### Band gaps of crystals of space group I-4

For 17 crystals of space group I-4, I ran PBE0@PBE calculations in GPAW and collected the band gaps in the table below. These runs start from structures that had already been relaxed with PBEsol. The mean atomic mass is not a calculated result. It follows directly from the chemical formula.

```
crystal,band gap (eV),mean atomic mass (u)
AlGa4Sb5,1.534,91.47
LiIn2AgTe4,2.234,106.86
Zr5SiN8,3.231,42.59
AlPO4,8.334,20.33
Li2AlInSe4,3.821,58.95
ZrHfGe2O8,6.854,45.25
AlGa4As5,2.138,68.05
Li2AlInS4,4.732,35.49
ZrHfSiGeO8,7.159,41.54
LiSiBO4,9.264,15.69
ZnCdSiTe4,2.770,102.33
Si5CN8,4.353,18.89
GaPO4,7.540,27.45
HfGe5N8,3.476,46.69
Li2AlInTe4,3.190,83.26
Hf2SiGeO8,7.329,48.81
BeSO4,9.847,17.51
```

The band gap and the mean atomic mass tend to move in opposite directions in this table. Hf2SiGeO8 and Si5CN8 go against this: the band gap of Hf2SiGeO8 is larger (7.329 eV against 4.353 eV), yet its mean atomic mass is higher (48.81 u against 18.89 u).